The values in the table are computed ones: the maximum atomic spin moments of 15 crystals of space group P4/mmm, from PBE runs in CP2K 2026.2. The crystal structures were relaxed beforehand with PBEsol, a different method from the one used for these values. We list the mean atomic mass as well, but it is fixed by the formula and not computed in these runs.

| crystal | mean atomic mass (u) | max. spin moment of an atom (μB) |
|---|---|---|
| Sr2TiRuO6 | 42.0 | 0.00 |
| FeNi6Pt | 75.4 | 3.00 |
| MnFeNi5Pd | 63.8 | 3.72 |
| CrW2O9 | 47.0 | 0.00 |
| Y2AlRuO6 | 40.2 | 0.00 |
| Hf5Co4Ni | 118.7 | 1.01 |
| FeCo2Ni | 58.1 | 2.68 |
| Al2Ni9Ge | 54.6 | 0.25 |
| SrCaRu2O6 | 42.6 | 0.00 |
| Ba2RuPbO6 | 67.9 | 0.00 |
| Ba2FeHgS4 | 82.4 | 2.98 |
| ZnCoTe2 | 94.9 | 1.58 |
| ZrCo2PbO6 | 51.2 | 0.00 |
| TiIn2 | 92.5 | 0.71 |
| RuSnPb2O6 | 73.0 | 0.92 |

Of the crystals in the table, 4 contain iron. Their mean maximum atomic spin moment is 3.10 μB, while the others have a mean of 0.41 μB. Crystals with a larger maximum atomic spin moment tend to have a higher mean atomic mass as well, though this is not a strict rule. An example that breaks the trend is MnFeNi5Pd, which has a larger maximum atomic spin moment than Hf5Co4Ni (3.72 μB and 1.01 μB) but a mean atomic mass that is lower (63.8 u and 118.7 u). Bear in mind that these calculations say nothing about whether every crystal here can be made, and some are known only on paper.